### Computed volume per atom, longitudinal speed of sound and Poisson's ratio of crystals of space group R3 that contain oxygen

Listed below are 8 crystals of space group R3 that contain oxygen. For each, the volume per atom, longitudinal speed of sound and Poisson's ratio were calculated with SevenNet-l3i5, using SevenNet.

| crystal | volume per atom (Å³) | longitudinal speed of sound (km/s) | Poisson's ratio |
|---|---|---|---|
| Sc3Al4GaO12 | 9.9 | 8.727 | 0.2835 |
| LuAl3O6 | 9.7 | 7.373 | 0.2749 |
| CoNi3O6 | 9.3 | 6.514 | 0.3748 |
| Al2Ga5BiO12 | 10.4 | 6.388 | 0.3152 |
| Lu2AlGaO6 | 11.4 | 5.846 | 0.3263 |
| Mg2Zn3CdO6 | 13.0 | 5.838 | 0.3549 |
| Zn2GePbO6 | 11.5 | 5.717 | 0.3334 |
| LiHf2BiO6 | 13.2 | 4.543 | 0.2834 |

Among these crystals, the volume per atom is largest for LiHf2BiO6 (13.2 Å³). It is smallest for CoNi3O6 (9.3 Å³). In most cases, the crystal with the larger volume per atom has the lower longitudinal speed of sound. Some pairs break this pattern. Sc3Al4GaO12 and CoNi3O6 form an exception. The volume per atom of Sc3Al4GaO12 is 9.9 Å³, against 9.3 Å³ for CoNi3O6. The longitudinal speed of sound of Sc3Al4GaO12 is 8.727 km/s, which is higher than the 6.514 km/s of CoNi3O6. The mean volume per atom is 10.3 Å³ for the 4 crystals that contain aluminium. It is 11.8 Å³ for the remaining crystals.